Comparison of crystals of space group R3c by band gap and maximum atomic spin moment

Below are the band gap and maximum atomic spin moment of 8 crystals of space group R3c, obtained from r2SCAN calculations in VASP. The crystal structures had been relaxed beforehand with PBE.

```
crystal	band gap (eV)	max. spin moment of an atom (μB)
MnGeSe3	0.00	3.8
YTiO3	0.00	0.8
YFeO3	0.00	4.1
MnGeO3	0.39	4.5
ScFeO3	1.22	4.1
CrInO3	1.86	2.9
CrGaO3	2.36	2.9
ZrMnO3	2.90	4.5
```

Averaged over the 3 crystals that contain manganese, the maximum atomic spin moment is 4.3 μB, against 3.0 μB for the rest. The maximum atomic spin moment and the band gap show no clear relation in this table.